The values in the table are the longitudinal speed of sound, Poisson's ratio and elastic constant C12 of 7 crystals that contain sulfur, each calculated with r2SCAN in the unnamed code.

| crystal | structure | longitudinal speed of sound (km/s) | Poisson's ratio | C12 (GPa) |
|---|---|---|---|---|
| YS | rock salt | 5.86 | 0.294 | 30 |
| CeS | rock salt | 5.17 | 0.241 | 14 |
| Cu2ZnSnS4 | I-42m | 5.10 | 0.319 | 66 |
| LaS | rock salt | 5.04 | 0.285 | 26 |
| ZnAg2SnS4 | I-42m | 4.24 | 0.368 | 55 |
| CdS | zinc blende | 4.20 | 0.371 | 54 |
| PbS | rock salt | 3.68 | 0.265 | 18 |

Where the Poisson's ratio was higher, the elastic constant C12 was usually higher too. A counterexample came from CdS and Cu2ZnSnS4: with 0.371 the Poisson's ratio of CdS was higher than the 0.319 of Cu2ZnSnS4, but its elastic constant C12 of 54 GPa was lower than 66 GPa. The highest elastic constant C12 belonged to Cu2ZnSnS4 (66 GPa), the lowest to CeS (14 GPa).